Results for crystals of space group P3m1 that contain arsenic: formation energy and lattice parameter a

The following table holds results for 7 crystals of space group P3m1 that contain arsenic, namely their formation energy and lattice parameter a. These were computed with PBEsol+D3(BJ) in SIESTA 5.4.2.

| crystal | formation energy (eV/atom) | a (Å) |
|---|---|---|
| In6Sb5As | −0.016 | 4.54 |
| AlIn2As3 | −0.215 | 4.19 |
| AlIn5As6 | −0.174 | 4.23 |
| ZnHgAsI | −0.150 | 4.18 |
| GaInAs2 | −0.188 | 4.13 |
| Cd2AsBr | −0.249 | 4.43 |
| ZnCdAsI | −0.232 | 4.18 |

In this table, the formation energy and the lattice parameter a show no clear relation to each other. Looking at the lattice parameter a column, In6Sb5As comes out on top with 4.54 Å and GaInAs2 at the bottom with 4.13 Å.